Calculated elastic constant C11 and mean nearest-neighbour distance for crystals that contain calcium

Below are the elastic constant C11 and mean nearest-neighbour distance of 16 crystals that contain calcium. The calculations used PET-OMAD-S as implemented in UPET 0.3.1. Mean atomic masses need no calculation of the kind above. They are read off the chemical formula.

| crystal | C11 (GPa) | mean nearest-neighbour distance (Å) | mean atomic mass (u) |
|---|---|---|---|
| CaSn2Sb2 (P-3m1) | 48.20 | 3.05 | 104.2 |
| CaTl3 (Cu3Au type) | 51.99 | 3.37 | 163.3 |
| BaCaPd4Bi4 (I4/mmm) | 74.77 | 2.91 | 143.9 |
| NaCaP (P-62m) | 76.72 | 2.88 | 31.3 |
| CaAl2SiPb (P3m1) | 78.50 | 2.68 | 65.9 |
| CaMg2BiAs (P3m1) | 80.08 | 2.82 | 74.5 |
| CaYCu3S4 (P-43m) | 98.65 | 2.48 | 49.8 |
| Ca4CCl4 (I4/mmm) | 100.58 | 2.69 | 34.9 |
| SrCa4S5 (R-3m) | 106.69 | 2.84 | 40.8 |
| CaZnSbF (P4/nmm) | 108.02 | 2.54 | 61.6 |
| Ca2TiGeP4 (I-4) | 118.71 | 2.47 | 40.6 |
| CaZnAsF (P4/nmm) | 141.01 | 2.44 | 49.8 |
| CaNi2Si2 (I4/mmm) | 187.94 | 2.44 | 42.7 |
| Ba2CaWO6 (I4/m) | 193.66 | 2.13 | 59.5 |
| CaPt5 (P6/mmm) | 272.84 | 2.73 | 169.2 |
| CaMgSi2O6 (R-3) | 360.89 | 1.85 | 21.7 |

Compared pair by pair, the crystal whose elastic constant C11 is higher usually has the smaller mean nearest-neighbour distance. SrCa4S5 and CaAl2SiPb go against this tendency. SrCa4S5 has the higher elastic constant C11 (106.69 GPa against 78.50 GPa), yet its mean nearest-neighbour distance is larger: 2.84 Å against 2.68 Å. Of all entries, CaMgSi2O6 has the highest elastic constant C11 (360.89 GPa) and CaSn2Sb2 the lowest elastic constant C11 (48.20 GPa).